This table covers 11 sheets that contain aluminium and gives energy above the bulk, electron affinity, band gap and ionisation energy for each. The values come from PBE+D3(BJ) calculations run in Quantum ESPRESSO.

<table>
<tr><th>crystal</th><th>form</th><th>energy above the bulk (J/m²)</th><th>electron affinity (eV)</th><th>band gap (eV)</th><th>ionisation energy (eV)</th></tr>
<tr><td>AlClO</td><td>2 layers</td><td>0.2</td><td>2.1</td><td>5.78</td><td>7.87</td></tr>
<tr><td>MgAl2H8</td><td>2 layers</td><td>0.4</td><td>3.2</td><td>4.55</td><td>7.77</td></tr>
<tr><td>AlCl3</td><td>5 layers</td><td>0.2</td><td>2.6</td><td>5.18</td><td>7.75</td></tr>
<tr><td>AlBr3</td><td>3 layers</td><td>0.2</td><td>3.2</td><td>3.69</td><td>6.90</td></tr>
<tr><td>AlAgCl4</td><td>4 layers</td><td>0.2</td><td>3.5</td><td>2.92</td><td>6.47</td></tr>
<tr><td>Al2Cu2Bi2S3Cl8</td><td>2 layers</td><td>0.2</td><td>4.9</td><td>1.27</td><td>6.19</td></tr>
<tr><td>Al2SeS</td><td>single layer</td><td>0.3</td><td>4.0</td><td>2.08</td><td>6.06</td></tr>
<tr><td>Al2PCl</td><td>single layer</td><td>0.2</td><td>5.4</td><td>0.66</td><td>6.06</td></tr>
<tr><td>AlHO2</td><td>2 layers</td><td>1.1</td><td>1.3</td><td>4.46</td><td>5.72</td></tr>
<tr><td>AlB3P2N2</td><td>single layer</td><td>0.4</td><td>3.6</td><td>1.67</td><td>5.32</td></tr>
<tr><td>AlAuSe2</td><td>2 layers</td><td>0.4</td><td>4.3</td><td>0.53</td><td>4.81</td></tr>
</table>

Crystals with a larger band gap tend to have a smaller electron affinity. AlCl3 breaks the tendency. With 5.18 eV, its band gap is larger than the 4.46 eV of AlHO2. Its electron affinity of 2.6 eV is larger than the 1.3 eV of AlHO2.